Calculations with PBE in the unnamed plane-wave code provided the maximum zone-centre phonon frequency without LO shift, elastic constant C33 and mean nearest-neighbour distance of 15 crystals of space group P-3m1, which are presented in the following table. The column for mean atomic mass is derived from the chemical formulae rather than from the calculations.

| crystal | max. phonon at Γ, no LO shift (cm⁻¹) | C33 (GPa) | mean nearest-neighbour distance (Å) | mean atomic mass (u) |
|---|---|---|---|---|
| Ag3Br2F | 169 | 43.41 | 2.730 | 84 |
| Ag3IBr2 | 115 | 46.83 | 2.960 | 102 |
| MgSnPb4Te6 | 191 | 60.95 | 3.198 | 145 |
| Mn3CdTe4 | 160 | 61.48 | 2.893 | 98 |
| Eu3Te2S | 189 | 64.57 | 3.116 | 124 |
| BaSrSi4 | 399 | 69.80 | 2.706 | 56 |
| ZnNiSn2 | 214 | 133.19 | 2.600 | 90 |
| ZrTi2Pb3O9 | 802 | 195.26 | 2.106 | 64 |
| Mn2Pd | 253 | 212.35 | 2.690 | 72 |
| YIn2N3 | 546 | 293.09 | 2.386 | 60 |
| LuInCu2O4 | 700 | 296.18 | 1.936 | 60 |
| Fe3Co2Ni | 258 | 333.18 | 2.457 | 57 |
| Ti3Al2W3C4 | 707 | 352.55 | 2.231 | 66 |
| AlInCu2O4 | 718 | 406.80 | 1.916 | 42 |
| HfMoN2 | 541 | 677.27 | 2.230 | 76 |

The data suggest an inverse tendency: where the elastic constant C33 is higher, the mean nearest-neighbour distance is usually smaller. One departure from the trend concerns Fe3Co2Ni and ZrTi2Pb3O9. With 333.18 GPa against 195.26 GPa, Fe3Co2Ni has the higher elastic constant C33, but its mean nearest-neighbour distance (2.457 Å) is larger than that of ZrTi2Pb3O9 (2.106 Å). Crystals that contain tellurium, 3 in number, show a mean elastic constant C33 of 62.33 GPa, while the others show 254.99 GPa.